For 14 point defects in crystals that contain hafnium, we calculated the maximum shift of a host atom and defect formation energy with PET-OMat-S, using UPET, and the results are collected in the table below.

| crystal | crystal structure | defect | max. shift of a host atom (Å) | defect formation energy (eV) |
|---|---|---|---|---|
| HfMo2 | cubic Laves | Mo-on-Hf antisite, cell of 24 atoms | 0.02 | 0.933 |
| HfTiO4 | Pmc2_1 | Hf vacancy, cell of 23 atoms | 2.79 | 15.062 |
| HfTi2NbN4 | P3m1 | Nb vacancy, cell of 31 atoms | 0.10 | 3.021 |
| HfTi5N6 | C2/m | H interstitial, cell of 25 atoms | 0.13 | 1.997 |
| HfTi2CN2 | P-3m1 | C vacancy, cell of 23 atoms | 0.10 | 1.404 |
| ZrHfN2 | P4/mmm | N vacancy (next to 4 Hf and 2 Zr), −0.8% biaxial strain in the (001) plane, cell of 31 atoms | 0.02 | 3.412 |
| Zr3HfO8 | P1 | Hf-on-Zr antisite (site 3 of 3), cell of 36 atoms | 0.02 | -0.321 |
| BaSr2Hf3O9 | P4/mmm | Hf vacancy (site 1 of 2), cell of 29 atoms | 0.24 | 16.507 |
| HfTiN | Cmmm | Ti-on-Hf antisite, cell of 24 atoms | 0.06 | 0.109 |
| HfC | rock salt | Hf vacancy, cell of 31 atoms | 0.11 | 8.905 |
| ZrHfCN | P3m1 | H interstitial, cell of 37 atoms | 0.04 | 0.512 |
| HfNbW2C3 | R3m | W vacancy (6-fold site), cell of 27 atoms | 0.08 | 2.889 |
| HfTa2Nb3N6 | Amm2 | Ta-on-Nb antisite (site 2 of 3), cell of 24 atoms | 0.02 | -0.097 |
| HfTa4C5 | C2/m | Hf-on-Ta antisite (site 1 of 2), cell of 30 atoms | 0.04 | -0.851 |

The values of the defect formation energy span from -0.851 eV, found for the Hf-on-Ta antisite in HfTa4C5, to 16.507 eV, found for the Hf vacancy in BaSr2Hf3O9. The maximum shift of a host atom and the defect formation energy largely move together, so a larger maximum shift of a host atom mostly comes with a higher defect formation energy. Compare the Ti-on-Hf antisite in HfTiN with the N vacancy in ZrHfN2. The maximum shift of a host atom is larger for the Ti-on-Hf antisite in HfTiN (0.06 Å against 0.02 Å), but the defect formation energy of the Ti-on-Hf antisite in HfTiN is lower (0.109 eV against 3.412 eV).

The defect energies are for neutral defects, where atoms are exchanged with the pure elements.